## Crystals of three elements compared by effective hole mass and band gap

I calculated the effective hole mass and band gap for 6 crystals of three elements with AM05+U, using VASP 6.6.1, and put the results in the table below. The atomic positions and cells were relaxed with PBEsol first, and the calculations here were run on those structures.

| crystal | hole mass (mₑ) | band gap (eV) |
|---|---|---|
| HfSnS4 (Pc) | 0.52 | 0.35 |
| CuBiO2 (R-3m) | 1.47 | 0.91 |
| ZnCdCl4 (I-4) | 1.23 | 3.78 |
| Au3PS4 (Pmn2_1) | 0.66 | 0.91 |
| CaIn2Se4 (I-4) | 1.02 | 1.53 |
| HfTiS4 (Pc) | 0.31 | 0.44 |

Going up in effective hole mass, the band gap mostly goes up as well: a larger effective hole mass tends to come with a larger band gap. CuBiO2 doesn't fit that tendency. Its effective hole mass is larger than that of CaIn2Se4 (1.47 mₑ against 1.02 mₑ), yet its band gap is smaller (0.91 eV against 1.53 eV). The 3 crystals that contain sulfur have a mean band gap of 0.57 eV. The rest come to 2.07 eV.